Below you'll find 9 crystals of space group Pmm2 with their density and mean nearest-neighbour distance. These are calculated values. The method was PET-OMat-S, run in UPET 0.3.1.

| crystal | density (g/cm³) | mean nearest-neighbour distance (Å) |
|---|---|---|
| Fe3CoNi5Pt3 | 12.350 | 2.588 |
| Fe2NiPt | 11.990 | 2.600 |
| FeCoNi2 | 8.778 | 2.482 |
| Ti2TaWSi4 | 7.790 | 2.621 |
| La4Mn3FeSi4 | 5.910 | 2.613 |
| Ti2Al5W | 5.469 | 2.711 |
| AlIn3Sb4 | 5.115 | 2.787 |
| Zr3Ti4NbSi8 | 4.993 | 2.636 |
| CsLuScAsC | 4.676 | 2.627 |

For mean nearest-neighbour distance, AlIn3Sb4 is at the top with 2.787 Å. FeCoNi2 is at the bottom with 2.482 Å. Density and mean nearest-neighbour distance mostly move in opposite directions. Where the density is higher, the mean nearest-neighbour distance is usually smaller. Ti2Al5W and CsLuScAsC go against this. Ti2Al5W has the higher density, 5.469 g/cm³ against 4.676 g/cm³. Yet its mean nearest-neighbour distance is larger, 2.711 Å against 2.627 Å.